Computed distance to the site's neighbours and change in volume per atom for a set of point defects in crystals that contain nickel

This table reports calculated distance to the site's neighbours and change in volume per atom for 7 point defects in crystals that contain nickel. All values come from PET-OMat-S calculations performed in UPET.

```
crystal   crystal structure                      defect  mean distance to neighbours (Å)  change in volume (%)
NiO               rock salt                    12.5% Au                           2.2922                  5.38
NiSi                  P2_13  Fe-doped, cell of 32 atoms                           2.3742                 -0.51
Ni                      hcp                    2.78% Pt                           2.5364                  1.46
MnNi6Pd              P4/mmm                    16.7% Zn                           2.5508                  2.75
Co2NiSi6              P-3m1                    16.7% Ge                           2.5970                  3.45
MnNiSb         half-Heusler                      25% Cu                           2.6190                  2.68
Al2CoNi                P2/m                      25% Cu                           2.6332                  0.81
```

No clear relation between change in volume per atom and distance to the site's neighbours is apparent in this table. Among the crystals in the table, Al2CoNi with 25% Cu has the largest distance to the site's neighbours, at 2.6332 Å, and NiO with 12.5% Au has the smallest distance to the site's neighbours, at 2.2922 Å.